## Calculated maximum zone-centre phonon frequency without LO shift, density and minimum optical phonon frequency for crystals that contain lead

Calculations with PET-OMat-S in UPET supplied the maximum zone-centre phonon frequency without LO shift, density and minimum optical phonon frequency shown for the 11 crystals that contain lead in this table.

| crystal | structure | max. phonon at Γ, no LO shift (cm⁻¹) | density (g/cm³) | min. optical phonon at Γ (cm⁻¹) |
|---|---|---|---|---|
| Pb2TeSe | P3m1 | 113 | 6.3 | 29.59 |
| Pb6TeSe3S2 | P2 | 192 | 7.7 | -40.36 |
| Y2MnNiPb2 | P-4m2 | 207 | 8.3 | 33.53 |
| Mg3PbSe2S2 | Cmmm | 278 | 4.8 | -52.79 |
| Li2AgPb | F-43m | 293 | 7.1 | 102.23 |
| ZnPbS2 | R3m | 293 | 5.2 | 32.75 |
| Mg2PbSe3 | P-3m1 | 293 | 5.7 | 55.42 |
| Si2SnPb5 | P3m1 | 405 | 7.0 | 16.30 |
| Mg2PbN2 | P-3m1 | 454 | 6.3 | 57.62 |
| TiFe2PbO6 | R3 | 635 | 6.4 | 80.22 |
| SiPbC2 | P3m1 | 767 | 7.5 | 137.19 |

Crystals with a higher minimum optical phonon frequency tend to have a higher maximum zone-centre phonon frequency without LO shift as well, though the trend is not strict. Among the crystals that break the pattern are Pb2TeSe and Mg3PbSe2S2, where a higher minimum optical phonon frequency for Pb2TeSe (29.59 cm⁻¹ against -52.79 cm⁻¹) goes with a lower maximum zone-centre phonon frequency without LO shift (113 cm⁻¹ against 278 cm⁻¹). The same pattern is broken again by Y2MnNiPb2 and Si2SnPb5. Here Y2MnNiPb2 shows the higher minimum optical phonon frequency (33.53 cm⁻¹, while Si2SnPb5 has 16.30 cm⁻¹), and still the maximum zone-centre phonon frequency without LO shift of Y2MnNiPb2, 207 cm⁻¹, is lower than the 405 cm⁻¹ of Si2SnPb5. At 767 cm⁻¹, the maximum zone-centre phonon frequency without LO shift of SiPbC2 is the highest listed, whereas that of Pb2TeSe, at 113 cm⁻¹, is the lowest. Averaged over the 4 crystals that contain selenium, the maximum zone-centre phonon frequency without LO shift is 219 cm⁻¹, against 436 cm⁻¹ for the rest.

Where the table gives a negative phonon frequency, that frequency is in fact imaginary, so the crystal is not stable in the structure shown.